# Table of minimum direct gap, electron affinity and ionisation energy for single layers

The table lists 7 single layers together with their minimum direct gap, electron affinity and ionisation energy, as calculated with PBEsol in Quantum ESPRESSO 7.5. The crystal structures were relaxed beforehand with PBE.

| crystal | minimum direct gap (eV) | electron affinity (eV) | ionisation energy (eV) |
|---|---|---|---|
| CdPbO2 | 2.717 | 2.43 | 3.960 |
| WMoTe4 | 1.075 | 3.80 | 4.872 |
| CdSnCl4 | 3.341 | 3.89 | 6.847 |
| TaIBrO | 0.911 | 4.20 | 5.074 |
| SnPbCl4 | 2.842 | 4.45 | 6.848 |
| BiSbTe3 | 1.062 | 4.56 | 5.224 |
| BrO3 | 0.929 | 7.19 | 8.116 |

The ionisation energy ranges from 3.960 eV for CdPbO2 up to 8.116 eV for BrO3. On the whole, the ionisation energy follows the electron affinity upward, although some crystals may not fit the trend. Compare TaIBrO with CdSnCl4. The electron affinity is larger for TaIBrO (4.20 eV against 3.89 eV), but the ionisation energy of TaIBrO is lower (5.074 eV against 6.847 eV).